Calculations with r2SCAN in VASP give the band gap and effective electron mass of the 10 crystals of four elements shown in the table. Structures had previously been relaxed with PBEsol. Unlike the other quantities, the mean atomic mass is taken from the formula rather than calculated. Whether each of these crystals can be made is not shown by such calculations. Some of them exist only on paper.

| crystal | structure | band gap (eV) | electron mass (mₑ) | mean atomic mass (u) |
|---|---|---|---|---|
| SrHf2PbO6 | Amm2 | 3.945 | 0.8 | 75 |
| Ca2TiSnO6 | Amm2 | 3.194 | 1.4 | 34 |
| CaLiAgS2 | I-4m2 | 1.202 | 0.3 | 44 |
| Al2GaSb2As | Cm | 1.096 | 0.2 | 74 |
| MgZnSn2O6 | R3 | 2.622 | 0.3 | 42 |
| ZrTi2Pb3O9 | Cmmm | 2.441 | 0.7 | 64 |
| CsInBrCl | P4mm | 3.024 | 0.4 | 91 |
| Ba2SrWO6 | R-3 | 3.319 | 0.9 | 64 |
| Ag5PS4Cl2 | Amm2 | 1.907 | 0.3 | 64 |
| Sc2GaInN4 | R-3m | 2.133 | 0.6 | 41 |

Among these crystals the band gap is largest for SrHf2PbO6 (3.945 eV) and smallest for Al2GaSb2As (1.096 eV). In most cases the effective electron mass is larger where the band gap is larger. The tendency does not hold for SrHf2PbO6 and Ca2TiSnO6: the band gap of SrHf2PbO6 is larger (3.945 eV against 3.194 eV), while its effective electron mass is smaller (0.8 mₑ against 1.4 mₑ). The 5 crystals that contain oxygen have a mean band gap of 3.104 eV, the others one of 1.872 eV.